### Data set: mean nearest-neighbour distance and surface energy of films that contain fluorine

Each row of the table corresponds to one of 13 films that contain fluorine and gives its mean nearest-neighbour distance and surface energy. The values were calculated with PET-MAD-S 1.6 using UPET.

```
crystal         crystal structure    film  mean nearest-neighbour distance (Å)  surface energy (J/m²)
RhF3(11-20)                  R-3c   9.8 Å                                1.948                    1.4
CuF2(010)                  P2_1/c  11.6 Å                                1.870                    0.8
NaYF4(11-20)                 R-3m   5.9 Å                                2.193                    0.7
LuF3(11-20)                 P-3m1   5.8 Å                                2.137                    0.6
CaMgF4(010)                  Cmmm   7.1 Å                                2.041                    0.6
ZnHgF4(100)                  Cmmm   3.5 Å                                2.108                    0.5
BaIF(100)                  P4/nmm   9.2 Å                                2.885                    0.4
BaF2(111)                fluorite  14.4 Å                                2.652                    0.4
ThNa2F6(10-10)              P-62m  10.4 Å                                2.253                    0.4
PbBrF(100)                 P4/nmm   4.1 Å                                2.524                    0.2
Cs2IF(100)                 P4/mbm   4.4 Å                                3.050                    0.2
Cs2NF(100)                   Imm2   3.7 Å                                2.687                    0.1
Na2BrF(110)                P4/mmm  14.0 Å                                2.526                   -0.1
```

A larger mean nearest-neighbour distance mostly goes together with a lower surface energy in this set, with some exceptions. An example that runs the other way is BaIF(100), whose mean nearest-neighbour distance of 2.885 Å is larger than the 2.526 Å of Na2BrF(110), while its surface energy, 0.4 J/m², is higher than the -0.1 J/m² found for Na2BrF(110). A further exception is NaYF4(11-20), which has a larger mean nearest-neighbour distance than ZnHgF4(100) (2.193 Å against 2.108 Å), yet its surface energy, at 0.7 J/m², is higher than that of ZnHgF4(100), which is 0.5 J/m². The surface energy is highest for RhF3(11-20), with 1.4 J/m², and lowest for Na2BrF(110), with -0.1 J/m².